We compute the formation energy and band gap of 12 crystals that contain yttrium with PBEsol, using VASP, and collect the results in the table below. We obtain the mean atomic mass from the chemical formula, not from the calculations.

```
crystal               formation energy (eV/atom)  band gap (eV)  mean atomic mass (u)
YScO3 (R3)                                 -3.57           4.31                 36.37
La2YAl3O9 (Cmmm)                           -3.41           3.19                 39.44
KYHf2O6 (I-42m)                            -3.34           4.11                 58.10
SrYCoO4 (I4mm)                             -2.54           0.00                 42.78
YSc4Al3N8 (Pm)                             -1.65           0.37                 28.86
Y2GaInSe6 (P-6m2)                          -1.05           0.00                 83.62
YNiSb (half-Heusler)                       -0.95           0.29                 89.79
Y3In4N7 (C2/m)                             -0.74           1.19                 58.86
YAl4Ga4InN10 (Pm)                          -0.71           1.14                 36.53
Y4CuIr3 (Im-3m)                            -0.66           0.00                124.48
YV3Mn3Ge6 (P6mm)                           -0.43           0.00                 64.79
LuYCu6 (R-3m)                              -0.15           0.00                 80.64
```

The formation energy ranges from -3.57 eV/atom for YScO3 to -0.15 eV/atom for LuYCu6. A higher formation energy mostly goes with a smaller band gap in this set. Compared with SrYCoO4, YAl4Ga4InN10 has a higher formation energy (-0.71 eV/atom against -2.54 eV/atom), yet a larger band gap (1.14 eV against 0.00 eV), contrary to the trend. Averaged over the 4 crystals that contain oxygen, the formation energy is -3.21 eV/atom. The other crystals give a mean of -0.79 eV/atom.